# Effective hole mass and formation energy of crystals that contain nitrogen

Calculations with vdW-DF-cx, run in SIESTA, supplied the effective hole mass and formation energy of the 11 crystals that contain nitrogen collected in the table below.

| crystal | hole mass (mₑ) | formation energy (eV/atom) |
|---|---|---|
| Si3N4 (P6_3/m) | 0.991 | -1.33 |
| HfBN2Cl (I-4m2) | 0.952 | -1.46 |
| Cu2CN2 (I4/mmm) | 0.806 | 0.35 |
| TiBN2Cl (I-4m2) | 0.773 | -1.17 |
| ScAlIn2N4 (R3m) | 0.704 | -0.91 |
| BN (wurtzite) | 0.694 | -1.60 |
| MgGeN2 (Pna2_1) | 0.530 | -0.80 |
| Rb2Hf2Au2PN3 (Fmm2) | 0.485 | -0.64 |
| Rb2Zr2Au2PN3 (Fmm2) | 0.388 | -0.64 |
| ZrTi3N4Cl4 (Cmm2) | 0.366 | -1.98 |
| HfTi3N4Cl4 (Cmm2) | 0.346 | -2.00 |

In this set of crystals, the formation energy does not appear to depend in any clear way on the effective hole mass. Among the 3 entries that contain boron, the mean effective hole mass is 0.806 mₑ, while for the others it is 0.577 mₑ.